The table below lists the minimum direct gap, density and volume per atom of 9 crystals that contain zinc, calculated with PBE+D3(BJ) in VASP.

```
crystal      structure  minimum direct gap (eV)  density (g/cm³)  volume per atom (Å³)
Zn3HgTe2Se2       Pmm2                    0.306             6.23                 26.99
ZnPbTe2          P-6m2                    0.600             6.04                 36.29
ZnCdTe2          P-4m2                    0.882             5.74                 31.32
MgZn3O4           P3m1                    1.180             4.90                 12.06
CdZnS2             R3m                    1.354             4.52                 22.22
Mg2ZnCdO4       P4/mmm                    2.218             5.60                 10.76
MgZnO2            R-3m                    2.914             5.25                  9.61
Mg3ZnO4         P4/mmm                    3.547             4.44                  9.45
ZnCdCl4           C2/m                    3.837             3.83                 23.10
```

The density ranges from 3.83 g/cm³ for ZnCdCl4 to 6.23 g/cm³ for Zn3HgTe2Se2. On the whole, the density runs against the minimum direct gap: where the minimum direct gap is larger, the density is usually lower. One departure from the trend: Mg2ZnCdO4 has a larger minimum direct gap than MgZn3O4 (2.218 eV versus 1.180 eV), while its density is higher (5.60 g/cm³ versus 4.90 g/cm³). MgZnO2 and CdZnS2 do not follow the tendency either. For MgZnO2 the minimum direct gap is larger (2.914 eV, as opposed to 1.354 eV for CdZnS2), whereas its density is higher, 5.25 g/cm³ compared with 4.52 g/cm³. Of the crystals listed, 3 contain tellurium. Their mean density is 6.00 g/cm³, while the others have a mean of 4.76 g/cm³.